### Computed outward shift of the neighbours and defect formation energy for point defects in crystals that contain selenium

Listed below are the outward shift of the neighbours and defect formation energy of 6 point defects in crystals that contain selenium, as calculated with PET-OMat-S using UPET 0.3.1.

```
crystal      crystal structure                                                                       defect  mean outward shift of neighbours (Å)  defect formation energy (eV)
CdPbTeSe                   R3m  Se-on-Te antisite, +3% biaxial strain in the (0001) plane, cell of 28 atoms                                −0.144                         −0.32
Cd2SeS                     R3m                             S-on-Se antisite (site 2 of 2), cell of 32 atoms                                −0.079                         −0.05
ZrHf2Se3S3                   –            S-on-Se antisite (next to 1 Hf and 2 Zr), sheet, cell of 27 atoms                                −0.020                         −0.33
NiCuSe2                   P3m1                         Ni vacancy (next to 3 Ni and 3 Se), cell of 35 atoms                                 0.079                          0.44
ScSb3Te4Se2                  –                     Te-on-Se antisite (3-fold site), sheet, cell of 20 atoms                                 0.111                          0.52
Zn4Te3Se                  Amm2                                          Te-on-Se antisite, cell of 32 atoms                                 0.133                          0.33
```

The defect formation energies and outward shifts of the neighbours in the table are broadly correlated: crystals with a higher defect formation energy mostly show a larger outward shift of the neighbours. Counter to this tendency, the outward shift of the neighbours of the Se-on-Te antisite in CdPbTeSe (−0.144 Å) is smaller than that of the S-on-Se antisite in ZrHf2Se3S3 (−0.020 Å), even though the defect formation energy of the Se-on-Te antisite in CdPbTeSe is higher (−0.32 eV vs −0.33 eV). The outward shift of the neighbours ranges from −0.144 Å for the Se-on-Te antisite in CdPbTeSe to 0.133 Å for the Te-on-Se antisite in Zn4Te3Se. Neutral defects were assumed throughout. The energies correspond to atoms being exchanged with the pure elements.